### Table of volume per atom and density for crystals with the fcc structure

The volume per atom and density given here for 12 crystals with the fcc structure are results of PBE+D4 calculations run in VASP.

| crystal | volume per atom (Å³) | density (g/cm³) |
|---|---|---|
| Ni | 10.6 | 9.22 |
| Cu | 11.4 | 9.22 |
| Rh | 13.6 | 12.57 |
| Os | 14.1 | 22.45 |
| Zn | 14.5 | 7.49 |
| Al | 15.9 | 2.83 |
| W | 16.1 | 18.94 |
| Nb | 18.4 | 8.40 |
| Mg | 22.7 | 1.78 |
| Sc | 24.3 | 3.07 |
| Y | 31.4 | 4.70 |
| Ca | 41.8 | 1.59 |

Crystals with a higher density tend to have a smaller volume per atom. The tendency does not hold for Os and Ni. Although Os has a higher density, 22.45 g/cm³ against 9.22 g/cm³, its volume per atom of 14.1 Å³ is larger than the 10.6 Å³ of Ni. Os has the larger volume per atom, yet it is the denser of the two. Its atoms are heavier on average, with a mean atomic mass of 190.2 u against 58.7 u for Ni. Density is mean atomic mass divided by volume per atom. The heavier atoms therefore account for the difference. Os has the highest density in the set, 22.45 g/cm³, while Ca has the lowest density, 1.59 g/cm³.